The table below lists 10 films that contain tin with their density of states near the Fermi level and work function. All of these values come from r2SCAN calculations run in the unnamed plane-wave code. These calculations use structures that were relaxed with a different method, PBEsol.

```
crystal	crystal structure	film	DOS within 0.2 eV of the Fermi level (states/eV per atom)	work function (eV)
CuAg2Sn(010)	Pm	11.5 Å	0.318	4.50
PtSn4(110)	Ccce	5.6 Å	0.370	4.48
CuAu2Sn3(10-10)	P-3m1	11.1 Å	0.430	4.46
NiAg2Sn(100)	P4/nmm	6.2 Å	0.496	4.45
Cu3AuSn4(010)	C2/m	6.3 Å	0.461	4.43
Ni3Sn2Sb2(001)	C2/m	5.1 Å	0.515	4.32
AuSn2Sb2(010)	Aea2	6.6 Å	0.551	4.32
SnSb(100)	I-4m2	11.9 Å	0.424	4.28
InAgSn(010)	Amm2	5.2 Å	0.464	4.10
ZrTiSn2(100)	Pmn2_1	6.3 Å	0.572	3.99
```

The density of states near the Fermi level is highest for ZrTiSn2(100) (0.572 states/eV per atom) and lowest for CuAg2Sn(010) (0.318 states/eV per atom). As a rough pattern, crystals with a larger work function tend to have a lower density of states near the Fermi level, though not every pair follows it.

Not every pair fits. For NiAg2Sn(100) the work function is 4.45 eV and for SnSb(100) it is 4.28 eV, so NiAg2Sn(100) is ahead there. Its density of states near the Fermi level, however, is higher: 0.496 states/eV per atom for NiAg2Sn(100), 0.424 states/eV per atom for SnSb(100). If we split the table, the 3 crystals that contain copper average 0.403 states/eV per atom in density of states near the Fermi level, and the others average 0.485 states/eV per atom.